Computed minimum direct gaps of selected crystals of space group P-3m1

For 7 crystals of space group P-3m1, the minimum direct gaps were calculated in FLEUR with LDA (VWN). The results are tabulated here. Geometries come from an earlier relaxation with rVV10. The mean atomic mass requires no calculation beyond the formula.

<table>
<tr><th>crystal</th><th>mean atomic mass (u)</th><th>minimum direct gap (eV)</th></tr>
<tr><td>Sc2CCl2</td><td>34.56</td><td>1.03</td></tr>
<tr><td>Sc2Ge2O5</td><td>35.02</td><td>1.06</td></tr>
<tr><td>Sc2Ge2S5</td><td>43.94</td><td>0.95</td></tr>
<tr><td>Lu2Ge2O5</td><td>63.91</td><td>0.84</td></tr>
<tr><td>Sc2Ge2Se5</td><td>70.00</td><td>0.76</td></tr>
<tr><td>Sc2Ge2Te5</td><td>97.02</td><td>0.85</td></tr>
<tr><td>Y2Ge2Te5</td><td>106.79</td><td>0.85</td></tr>
</table>

- In most cases, the minimum direct gap is smaller where the mean atomic mass is higher.
- Y2Ge2Te5 has a higher mean atomic mass than Sc2Ge2Se5 (106.79 u against 70.00 u). Its minimum direct gap is nevertheless larger: 0.85 eV against 0.76 eV.
- Along Sc2Ge2O5 1.06 eV, Sc2Ge2S5 0.95 eV, Sc2Ge2Se5 0.76 eV, Sc2Ge2Te5 0.85 eV, one element moves down its group, and the minimum direct gap goes up at some steps and down at others.